### Crystals with the zinc-blende structure, calculated lattice parameter a, elastic constant C44 and elastic constant C12

The table below lists the lattice parameter a, elastic constant C44 and elastic constant C12 of 14 crystals with the zinc-blende structure, all calculated with MACE-MPA-0+D3(BJ) in MACE 0.3.16.

```
crystal  a (Å)  C44 (GPa)  C12 (GPa)
AlN      4.380      172.2     165.52
SiC      4.356      228.5     158.87
BAs      4.772      102.9     149.96
BSb      5.267       70.9     113.03
CdO      5.110       26.5      90.93
AlP      5.441       63.2      84.99
AlAs     5.668       49.1      76.88
GaP      5.448       50.3      64.64
AlSb     6.140       33.8      50.66
MgSe     5.932       26.2      46.08
GaSb     6.125       37.9      44.85
CdSe     6.140       17.8      40.26
InSb     6.527       26.3      39.05
CdTe     6.548       17.2      34.85
```

There is a general tendency in the table for a larger lattice parameter a to go with a lower elastic constant C12, although it does not hold for every pair. AlSb goes against this: its lattice parameter a is larger than that of GaSb (6.140 Å against 6.125 Å), yet its elastic constant C12 is higher (50.66 GPa against 44.85 GPa). Taking only the 4 crystals that contain antimony gives a mean lattice parameter a of 6.015 Å. The rest of the table gives 5.380 Å.